## Maximum atomic spin moment and gap between filled and empty levels for a set of point defects in crystals that contain selenium

Values of maximum atomic spin moment and gap between filled and empty levels were computed with r2SCANh in VASP for 6 point defects in crystals that contain selenium. They are listed below. The calculations used crystal structures relaxed with PBEsol.

```
crystal    crystal structure                            defect  max. spin moment of an atom (μB)  gap between filled and empty levels (eV)
MgSe             zinc blende        Fe-doped, cell of 54 atoms                             3.513                                     2.392
Be3CdSe3S                R3m        Sb-doped, cell of 32 atoms                             0.271                                     0.943
Al2CdSe4              spinel                          3.12% As                             0.210                                     0.493
MgCdSeS                  R3m  H interstitial, cell of 29 atoms                             0.095                                     0.364
ZnSe                wurtzite        Cl-doped, cell of 36 atoms                             0.035                                     0.000
MgHgTeSe                P3m1  O interstitial, cell of 37 atoms                             0.001                                     0.773
```

- The gap between filled and empty levels ranges from 0.000 eV for Cl-doped ZnSe to 2.392 eV for Fe-doped MgSe.
- For most crystals in the table, a larger gap between filled and empty levels corresponds to a larger maximum atomic spin moment.
- One exception is the O interstitial in MgHgTeSe. Its gap between filled and empty levels is larger than that of the H interstitial in MgCdSeS (0.773 eV against 0.364 eV), but its maximum atomic spin moment, 0.001 μB, is smaller than that of the H interstitial in MgCdSeS, 0.095 μB.
- For the 3 crystals that contain magnesium, the mean gap between filled and empty levels is 1.176 eV. The rest have a mean of 0.479 eV.